# Maximum instantaneous d-shell moment and quasiparticle mass enhancement of crystals that contain tin

The table holds maximum instantaneous d-shell moment and quasiparticle mass enhancement for 17 crystals that contain tin. The values come from PBEsol+DMFT calculations run in w2dynamics. Structures had been relaxed with r2SCAN before these calculations. DMFT describes the paramagnet at 600 K. The mean atomic mass column follows directly from each formula.

```
crystal      structure  max. instantaneous moment of a d shell (μB)  mass enhancement  mean atomic mass (u)
AgAuPdSn2         P3m1                                        0.677              1.00                   130
AgPd2Sn        Heusler                                        0.653              1.02                   110
PdSn         NiAs type                                        0.712              1.02                   113
Pd3Sn       Cu3Au type                                        0.673              1.03                   109
NiCuAg2Sn4        C2/m                                        0.945              1.05                   102
Nb4Sn3          I4/mmm                                        1.749              1.11                   104
NiAuSn2          P-3m1                                        0.950              1.13                   123
NiCuAgSn          Pmmm                                        0.935              1.22                    87
Ti3SnC           Pm-3m                                        1.629              1.29                    55
Co2NiCuSn4        C2/m                                        1.373              1.31                    89
Ni3CuSn2        P6/mmm                                        0.962              1.33                    80
NiAuSn          I4/mmm                                        0.968              1.37                   125
Co2Sn3Pb          Fmm2                                        1.412              1.41                   114
Ga2Co3GeSn        C2/c                                        1.381              1.48                    73
Ni3Sn         P6_3/mmc                                        0.985              1.51                    74
CoAuSn          I4/mmm                                        1.475              1.70                   125
SrCaCo8Sn4        I422                                        1.532              2.17                    77
```

The tendency is clear but not strict: a larger quasiparticle mass enhancement usually means a larger maximum instantaneous d-shell moment. Ni3Sn goes against this: its quasiparticle mass enhancement is larger than that of Nb4Sn3 (1.51 against 1.11), yet its maximum instantaneous d-shell moment is smaller (0.985 μB against 1.749 μB).

Mean maximum instantaneous d-shell moment: 0.679 μB for the 4 crystals that contain palladium, 1.254 μB for the rest. Nearly equal quasiparticle mass enhancement does not mean nearly equal maximum instantaneous d-shell moment. For Nb4Sn3 and NiAuSn2 the quasiparticle mass enhancement is 1.11 and 1.13, the maximum instantaneous d-shell moment 1.749 μB and 0.950 μB. Of all entries, Nb4Sn3 has the largest maximum instantaneous d-shell moment, at 1.749 μB, and AgPd2Sn the smallest, at 0.653 μB.